**Computed band gap and effective electron mass of selected crystals that contain oxygen**

Listed here are the band gap and effective electron mass of 11 crystals that contain oxygen, as obtained from TPSS calculations run in VASP. Structural relaxation was done beforehand, with PBE. The mean atomic mass column needs no calculation, since it follows from the formula alone.

```
crystal,band gap (eV),mean atomic mass (u),electron mass (mₑ)
Ba2ZrSi2O8 (P4bm),4.71,42.31,0.49
Sr2HfSnO6 (C2/m),4.00,56.84,0.38
SiGeO4 (P2_1),4.05,27.45,0.61
HfSnPb2O6 (Pmm2),2.37,80.76,0.42
ScIn3O6 (R-3),1.96,48.54,0.24
MgCdW2O8 (P2),3.07,52.70,2.39
HfSi2GeO8 (P-1),2.65,36.27,0.41
Sr2ZrSnO6 (P4/mbm),2.83,48.12,0.37
ZrHf2SnO8 (Amm2),3.06,57.91,0.60
BaTeO4 (I4_1/a),2.84,54.82,0.52
ZrHf2MoO8 (Amm2),0.99,56.01,1.15
```

The largest effective electron mass in the table belongs to MgCdW2O8, at 2.39 mₑ. The smallest belongs to ScIn3O6, at 0.24 mₑ. For this set of crystals, the effective electron mass and the band gap appear to vary independently of each other. Calculations of this kind do not show whether all of these crystals can be made, and some of them exist only on paper.